Table of volume per atom and band gap: crystals of space group Pmm2 that contain arsenic

We ran r2SCAN calculations in VASP for 8 crystals of space group Pmm2 that contain arsenic, and the table shows the resulting volume per atom and band gap. Mean atomic masses are taken from the formulas and are not part of the calculated output.

```
crystal      volume per atom (Å³)  band gap (eV)  mean atomic mass (u)
Al3InSb2As2                 27.36          0.847                 73.64
GaB5As6                     15.03          0.586                 47.78
AlGaSbAs                    25.94          0.446                 73.35
AlGa3As3N                   19.14          0.267                 59.37
TaNbAs2                     17.50          0.000                105.92
VCd2SbAs4                   27.00          0.000                 87.15
NbCd2SbAs4                  28.33          0.000                 92.40
TaCd2SbAs4                  28.33          0.000                103.40
```

- With a mean atomic mass of 73.64 u for Al3InSb2As2 and 73.35 u for AlGaSbAs, the two are almost equal in mean atomic mass. Their band gap values, 0.847 eV and 0.446 eV, are not.
- As a rule of thumb for this set, the higher the mean atomic mass, the smaller the band gap, with some exceptions.
- One exception is Al3InSb2As2. Its mean atomic mass is higher than that of AlGa3As3N (73.64 u against 59.37 u), yet its band gap is larger (0.847 eV against 0.267 eV).
- Averaged over the 3 crystals that contain cadmium, the band gap is 0.000 eV. For the remaining crystals it is 0.429 eV.